Crystals of space group P4/mmm that contain nickel: elastic constant C12 and longitudinal speed of sound

The table below lists elastic constant C12 and longitudinal speed of sound for 10 crystals of space group P4/mmm that contain nickel. All values are calculated, using PET-OMat-S in UPET.

| crystal | C12 (GPa) | longitudinal speed of sound (km/s) |
|---|---|---|
| In2Ni | 34.8 | 3.806 |
| In2NiSn | 47.8 | 2.926 |
| MnAlInNi | 58.6 | 5.012 |
| Mn2CdNi | 58.8 | 4.415 |
| Al4Ni3Ag | 113.6 | 5.826 |
| Ti2NiRu | 127.1 | 5.818 |
| NiCu6Pt | 138.5 | 4.711 |
| NbZn2Ni9 | 145.9 | 5.679 |
| NbGa2Ni9 | 146.2 | 5.871 |
| NiIr3 | 155.1 | 5.177 |

In2NiSn has the lowest longitudinal speed of sound here, 2.926 km/s. At the other end is NbGa2Ni9, with 5.871 km/s. Elastic constant C12 and longitudinal speed of sound tend to go together. Where the elastic constant C12 is higher, the longitudinal speed of sound is usually higher too. Compare NiIr3 with Al4Ni3Ag. NiIr3 has a higher elastic constant C12 (155.1 GPa against 113.6 GPa). Its longitudinal speed of sound, though, is lower: 5.177 km/s against 5.826 km/s. Of these crystals, 3 contain indium. Their mean longitudinal speed of sound is 3.915 km/s, against 5.357 km/s for the rest.